Listed in the table are the formation energy, volume per atom and density of 16 crystals that contain arsenic, computed with PBEsol+D3 using the SIESTA code. The mean atomic mass, by contrast, is not a result of the calculations. It can be found from the formula.

```
crystal                formation energy (eV/atom)  mean atomic mass (u)  volume per atom (Å³)  density (g/cm³)
La2AsN (P4/mmm)                             −1.23                  91.7                23.401            6.506
Ga5Sb4As (I-4)                              −0.15                  91.1                27.272            5.544
Ga5Sb4As (Imm2)                             −0.16                  91.1                27.407            5.517
Ga4Sb3As (I-42m)                            −0.17                  89.9                27.078            5.512
In6BAs7 (R3m)                               −0.04                  87.4                26.185            5.545
Ga2SbAs (P3m1)                              −0.18                  84.0                25.685            5.433
In3AsP2 (C222_1)                            −0.20                  80.2                26.290            5.067
Ga4SbAs4P (Cm)                              −0.13                  73.1                23.809            5.100
ZnCdSi2As4 (I-4)                            −0.11                  66.7                22.390            4.947
LiCdAs (half-Heusler)                       −0.49                  64.8                19.781            5.436
GaAlAs2 (Cm)                                −0.38                  61.6                22.872            4.475
Al3SbAs2 (I-4m2)                            −0.31                  58.8                24.948            3.911
Ca2AsCl (R-3m)                              −1.89                  47.6                24.994            3.164
Al4SbAsP2 (R3m)                             −0.37                  45.8                22.981            3.311
CuAsN2 (I-42d)                               0.28                  41.6                11.127            6.211
BaLi2MgAsPO8 (P3)                           −2.46                  29.2                11.423            4.251
```

At one end of the range is Ga5Sb4As (Imm2), whose volume per atom is largest in the table at 27.407 Å³, and at the other end is CuAsN2, whose volume per atom is smallest, at 11.127 Å³. A higher mean atomic mass and a larger volume per atom tend to go together in these crystals, even if not every crystal fits the pattern. One exception is worth pointing out: La2AsN has a higher mean atomic mass than In3AsP2 (91.7 u against 80.2 u), but its volume per atom is smaller, 23.401 Å³ compared with 26.290 Å³. Another exception is found with ZnCdSi2As4 and Ca2AsCl. ZnCdSi2As4 has the higher mean atomic mass of the two (66.7 u against 47.6 u), yet its volume per atom is smaller than that of Ca2AsCl (22.390 Å³ against 24.994 Å³). Averaged over the 7 crystals that contain antimony, the volume per atom is 25.597 Å³. For the remaining crystals the average is 20.940 Å³.